### Crystals of space group R-3c that contain oxygen: effective electron mass, lattice parameter c and minimum direct gap

The table lists the effective electron mass, lattice parameter c and minimum direct gap of 9 crystals of space group R-3c that contain oxygen, calculated with LDA in VASP.

| crystal | electron mass (mₑ) | c (Å) | minimum direct gap (eV) |
|---|---|---|---|
| Cr2O3 | 6.223 | 13.837 | 0.8 |
| LiBiO3 | 0.557 | 14.111 | 0.9 |
| Ba3NaBiO6 | 0.501 | 12.007 | 2.2 |
| W2Pb3O9 | 1.621 | 13.514 | 2.9 |
| Sr3W2O9 | 3.106 | 13.266 | 3.3 |
| LuYO3 | 0.479 | 13.843 | 3.7 |
| LaAlO3 | 0.724 | 12.949 | 3.9 |
| ScAlO3 | 2.185 | 12.278 | 4.0 |
| LaYO3 | 0.652 | 14.261 | 4.3 |

Across the table, the lattice parameter c spans from 12.007 Å for Ba3NaBiO6 up to 14.261 Å for LaYO3. In this table, the lattice parameter c and the effective electron mass show no clear relation. With lattice parameter c values of 13.837 Å and 13.843 Å, Cr2O3 and LuYO3 are close in lattice parameter c. Their effective electron mass values, 6.223 mₑ and 0.479 mₑ, are clearly apart.